Below: isotopically pure lattice thermal conductivity at 300 K, elastic constant C13 and elastic constant C12 for 9 crystals that contain oxygen, as calculated with r2SCAN in the unnamed code.

```
crystal          lattice thermal conductivity at 300 K, single isotopes (W/(m K))  C13 (GPa)  C12 (GPa)
BaWO4 (I4_1/a)                                                               2.48         44      57.44
CaWO4 (I4_1/a)                                                               2.89         48      66.36
NaTaO3 (R3c)                                                                 3.87         89      75.86
ScInO3 (R32)                                                                10.59        123     157.68
ZrHfGe2O8 (I-4)                                                             11.42        142     181.45
HfGeO4 (I4_1/a)                                                             12.80        144     182.98
Ga2O3 (R-3c)                                                                15.24        137     186.57
Al2O3 (R-3c)                                                                36.11        120     163.10
MgO (P4_2/mnm)                                                              85.58         99     100.30
```

A higher elastic constant C12 tended to go with a higher isotopically pure lattice thermal conductivity at 300 K in this table. Against this tendency, the isotopically pure lattice thermal conductivity at 300 K of ZrHfGe2O8 (11.42 W/(m K)) was lower than that of MgO (85.58 W/(m K)), even though ZrHfGe2O8 had the higher elastic constant C12 (181.45 GPa against 100.30 GPa).

Another exception was found for HfGeO4 and Al2O3. HfGeO4 showed a higher elastic constant C12 than Al2O3, 182.98 GPa against 163.10 GPa, while its isotopically pure lattice thermal conductivity at 300 K was lower, 12.80 W/(m K) against 36.11 W/(m K). MgO came out with the highest isotopically pure lattice thermal conductivity at 300 K (85.58 W/(m K)), while BaWO4 had the lowest isotopically pure lattice thermal conductivity at 300 K (2.48 W/(m K)).